**Results for films that contain germanium: mean nearest-neighbour distance and surface energy**

Listed below are 10 films that contain germanium together with their mean nearest-neighbour distance and surface energy. Each value is the result of a rigid-ion Morse calculation performed in LAMMPS 22 Jul 2025.

| crystal | crystal structure | film | mean nearest-neighbour distance (Å) | surface energy (J/m²) |
|---|---|---|---|---|
| Ti2GeSnO8(010) | Immm | 9.8 Å | 1.89 | 1.751 |
| GeSnO4(010) | Cmmm | 6.6 Å | 1.88 | 1.783 |
| MgGeO3(0001) | R-3 | 13.9 Å | 1.88 | 1.222 |
| CaLi2GeO4(100) | I-42m | 12.8 Å | 1.86 | 1.168 |
| ZnGeO3(100) | Pnma | 7.6 Å | 1.85 | 1.698 |
| TiGeO4(010) | Cmmm | 6.5 Å | 1.83 | 1.595 |
| Li2GeO3(100) | Cmc2_1 | 14.4 Å | 1.78 | 0.726 |
| SiGeO4(100) | Cmmm | 9.1 Å | 1.77 | 2.066 |
| GeO2(001) | rutile | 4.4 Å | 1.74 | 2.821 |
| Li4SiGeO6(010) | Cm | 14.2 Å | 1.74 | 0.766 |

In this table, the mean nearest-neighbour distance shows no clear dependence on the surface energy. At the two ends of the range in surface energy are Li2GeO3(100), with 0.726 J/m², and GeO2(001), with 2.821 J/m².